Calculated gap between filled and empty levels and change in volume per atom of point defects in crystals that contain fluorine

The table lists the gap between filled and empty levels and change in volume per atom of 20 point defects in crystals that contain fluorine, calculated with PBE in the unnamed plane-wave code.

\begin{tabular}{lrrrr}
\hline
crystal & crystal structure & defect & gap between filled and empty levels (eV) & change in volume (\%) \\
\hline
AgHF2 & R-3m & O-doped, cell of 32 atoms & 0.00 & -2.1 \\
BaIF & P4/nmm & S-doped, cell of 24 atoms & 0.50 & -2.1 \\
ZrSeF2 & P4/mmm & Ti-doped, cell of 32 atoms & 0.37 & -2.0 \\
LuYSe2F2 & R-3m & Hf-doped, cell of 24 atoms & 0.00 & -1.9 \\
Cs3TeF & Pm-3m & As-doped, cell of 35 atoms & 0.18 & -0.3 \\
Ca3PbF8 & P4/mmm & Bi-doped, cell of 48 atoms & 0.00 & -0.2 \\
ZnF2 & rutile & Al-doped, cell of 48 atoms & 0.00 & 0.3 \\
ZnSnF6 & Pm & Hf-doped, cell of 32 atoms & 2.09 & 0.4 \\
Cs2YAgF6 & Fm-3m & Au-doped, cell of 40 atoms & 1.95 & 0.6 \\
SrCa2F6 & I4/mmm & 10\% In & 0.39 & 0.8 \\
CdSnF6 & R-3 & Sb-doped, +3\% biaxial strain in the (0001) plane, cell of 32 atoms & 0.00 & 0.9 \\
LiInTl2F6 & Fm-3m & Sn-doped, cell of 40 atoms & 0.36 & 1.0 \\
KCaCO3F & P-6m2 & Rb-doped, cell of 28 atoms & 4.37 & 1.2 \\
CaClF & P6\_3/mmc & Sc-doped, cell of 24 atoms & 0.35 & 1.2 \\
ZrZnF6 & Fm-3m & 16.7\% O & 0.00 & 1.5 \\
Pb2BrClF2 & P4mm & O-doped, cell of 24 atoms & 0.32 & 2.1 \\
Cs2Tl2Cl3F3 & R3m & Si-doped, cell of 30 atoms & 0.33 & 3.5 \\
LiF & rock salt & S-doped, cell of 54 atoms & 0.00 & 5.1 \\
CaMnF4 & I4/mcm & Ba-doped, cell of 24 atoms & 2.22 & 8.1 \\
BeF2 & P3\_121 & 16.7\% Li & 0.00 & 11.7 \\
\hline
\end{tabular}

Across this table, the gap between filled and empty levels gives no clear guide to the change in volume per atom.